### Calculated electron affinity, ionisation energy and band gap for films that contain selenium

Here we compare 18 films that contain selenium. We calculate their electron affinity, ionisation energy and band gap with PBE0@PBE, using GPAW. The structures come from an earlier relaxation with r2SCAN.

| crystal | crystal structure | film | electron affinity (eV) | ionisation energy (eV) | band gap (eV) |
|---|---|---|---|---|---|
| Rb2Se(110) | antifluorite | 5.7 Å | 1.12 | 4.199 | 3.08 |
| BaSe(001) | rock salt | 13.3 Å | 1.70 | 5.228 | 3.52 |
| CaSe(110) | rock salt | 10.4 Å | 1.75 | 5.265 | 3.52 |
| SrSe(110) | rock salt | 11.0 Å | 1.78 | 5.039 | 3.26 |
| Zn2BeSeS2(010) | Imm2 | 11.1 Å | 2.48 | 6.899 | 4.42 |
| TlAgSe(010) | Pnma | 4.6 Å | 2.52 | 4.895 | 2.37 |
| Mg3Se2S(11-20) | P3m1 | 8.3 Å | 2.71 | 7.286 | 4.57 |
| Cd2TeSe(11-20) | P3m1 | 4.5 Å | 2.99 | 6.627 | 3.63 |
| MgZnSe2(11-20) | P3m1 | 10.4 Å | 3.02 | 6.979 | 3.96 |
| Mg3SnPb2Se6(010) | C2/m | 18.5 Å | 3.13 | 4.615 | 1.49 |
| NaInSe2(11-20) | R-3m | 6.0 Å | 3.18 | 5.719 | 2.54 |
| Lu2Se3(010) | Immm | 8.3 Å | 3.20 | 6.355 | 3.15 |
| MgCdSeS(11-20) | P3m1 | 8.3 Å | 3.30 | 7.037 | 3.74 |
| PbSe(001) | rock salt | 15.4 Å | 3.33 | 5.046 | 1.71 |
| Zn2CdSe3(11-20) | P3m1 | 6.1 Å | 3.35 | 6.728 | 3.38 |
| Al2Se3(010) | Cc | 13.4 Å | 3.46 | 7.064 | 3.60 |
| Ge6TeSe5(010) | Cm | 11.9 Å | 3.67 | 5.536 | 1.87 |
| TlSe(101) | I4/mcm | 10.8 Å | 3.68 | 5.636 | 1.95 |

The band gap ranges from 1.49 eV for Mg3SnPb2Se6(010) to 4.57 eV for Mg3Se2S(11-20). The band gap and the ionisation energy mostly go up together in this table. SrSe(110) and TlSe(101) break the tendency. The band gap is larger for SrSe(110) (3.26 eV, against 1.95 eV), while the ionisation energy is lower for SrSe(110) (5.039 eV, against 5.636 eV). We find a further counterexample in Rb2Se(110) and PbSe(001). The band gap of Rb2Se(110) is larger (3.08 eV compared with 1.71 eV), but the ionisation energy of Rb2Se(110) is lower than that of PbSe(001), at 4.199 eV against 5.046 eV. If we take the 3 crystals that contain sulfur, their band gap averages 4.24 eV. The rest average 2.87 eV.